**Point defects in crystals that contain aluminium: distance to the site's neighbours, maximum atomic spin moment, maximum gap near the Fermi level and change in volume per atom**

We calculated distance to the site's neighbours, maximum atomic spin moment, maximum gap near the Fermi level and change in volume per atom for 7 point defects in crystals that contain aluminium with PBEsol, using the unnamed plane-wave code. The table gives the results.

| crystal | crystal structure | defect | mean distance to neighbours (Å) | max. spin moment of an atom (μB) | max. gap near the Fermi level (eV) | change in volume (%) |
|---|---|---|---|---|---|---|
| AlFeO3 | R32 | Mn-doped, cell of 40 atoms | 1.9318 | 3.40 | 0.55 | -0.337 |
| TaAlO4 | C2/m | P-doped, cell of 36 atoms | 2.3420 | 0.35 | 1.32 | 4.209 |
| AlGaO3 | Cm | Cd-doped, cell of 30 atoms | 2.0664 | 0.19 | 2.84 | 3.241 |
| NbAlO4 | C2/m | Cd-doped, cell of 36 atoms | 2.1553 | 0.28 | 2.97 | 3.885 |
| AlN | wurtzite | 4.17% C | 1.9585 | 0.32 | 3.37 | 0.720 |
| LaAlO3 | R-3c | Zn-doped, cell of 70 atoms | 1.9993 | 0.12 | 3.87 | 0.907 |
| MgAl2O4 | Cmcm | H-doped, cell of 70 atoms | 2.0128 | 0.11 | 4.18 | 0.670 |

The change in volume per atom and the distance to the site's neighbours largely follow each other: a larger change in volume per atom usually comes with a larger distance to the site's neighbours. An exception: the change in volume per atom of AlN with 4.17% C is larger than that of H-doped MgAl2O4 (0.720 % against 0.670 %), whereas its distance to the site's neighbours is smaller (1.9585 Å against 2.0128 Å). The distance to the site's neighbours ranges from 1.9318 Å for Mn-doped AlFeO3 to 2.3420 Å for P-doped TaAlO4.